# Computed volume per atom and density for crystals of space group P3m1 that contain phosphorus

For 16 crystals of space group P3m1 that contain phosphorus, the volume per atom and density were calculated with TPSS, using VASP 6.6.1, and are collected in the table. No calculation is involved in the mean atomic mass, which is fixed by the formula.

```
crystal    volume per atom (Å³)  mean atomic mass (u)  density (g/cm³)
Al6SbP5                   22.05                  36.5             2.75
Al3AsP2                   21.52                  36.3             2.80
Al2InBP4                  19.74                  37.9             3.19
AlB2AsP2                  15.31                  30.9             3.35
Al3SbPN                   19.21                  41.3             3.57
Al2InAsP2                 23.29                  50.9             3.63
AlSbAsP                   28.50                  63.7             3.71
AlGa2SbP2                 23.33                  58.4             4.15
AlInAsP                   24.60                  61.9             4.18
Ga3InP4                   21.95                  56.0             4.23
AlGa3P2N2                 15.56                  40.8             4.35
Ga6SbP5                   21.95                  57.9             4.38
In6SbP5                   27.76                  80.5             4.81
GaInAsP                   24.78                  72.6             4.87
MgCd2AsP                  21.60                  71.0             5.46
B6Sb5P                    17.21                  58.7             5.67
```

In general, the volume per atom is larger where the mean atomic mass is higher. Not all crystals follow this pattern. For B6Sb5P, the mean atomic mass is 58.7 u and thus higher than the 36.5 u of Al6SbP5, while the volume per atom of B6Sb5P (17.21 Å³) is smaller than that of Al6SbP5 (22.05 Å³). Although the mean atomic mass is almost equal for AlGa2SbP2 (58.4 u) and B6Sb5P (58.7 u), the volume per atom differs clearly, at 23.33 Å³ against 17.21 Å³. At the top of the range in volume per atom stands AlSbAsP with 28.50 Å³. At the bottom stands AlB2AsP2 with 15.31 Å³.